**Crystals that contain gallium and their calculated minimum direct gaps**

The minimum direct gaps given below for 10 crystals that contain gallium come from calculations with B3LYP in VASP 6.6.1. All structures were relaxed with r2SCAN before these calculations. The mean atomic mass is not a result of the calculations but follows directly from the formula.

```
crystal	minimum direct gap (eV)	mean atomic mass (u)
LuAl2GaO6 (R3)	6.3	39.47
BaGaBO4 (Pnma)	5.8	40.27
GaPbBO4 (Pnma)	4.9	50.25
ScGaO3 (R3m)	4.0	32.54
Al2Ga3InN6 (P-4m2)	3.1	38.50
Ga2InBN4 (P3m1)	2.5	40.14
Ga6SbAsP4 (C222)	1.9	61.58
Al2Ga2Sb3As (R3m)	1.3	79.20
AlGa4Sb5 (R3m)	0.8	91.47
Ga5SbAsP3 (R3m)	0.8	63.82
```

- On the whole, crystals with a higher mean atomic mass tend to have a smaller minimum direct gap, although the trend is not without exceptions.
- BaGaBO4 and Al2Ga3InN6 go against this tendency: with a mean atomic mass of 40.27 u, BaGaBO4 exceeds Al2Ga3InN6 (38.50 u) in this respect, yet its minimum direct gap, 5.8 eV, is larger than that of Al2Ga3InN6, 3.1 eV.
- The same holds for LuAl2GaO6 relative to ScGaO3, where the mean atomic mass is higher for LuAl2GaO6 (39.47 u versus 32.54 u) while the minimum direct gap is larger for LuAl2GaO6, at 6.3 eV against 4.0 eV.
- BaGaBO4 and Ga2InBN4 differ little in mean atomic mass, at 40.27 u and 40.14 u, but clearly in minimum direct gap, at 5.8 eV and 2.5 eV.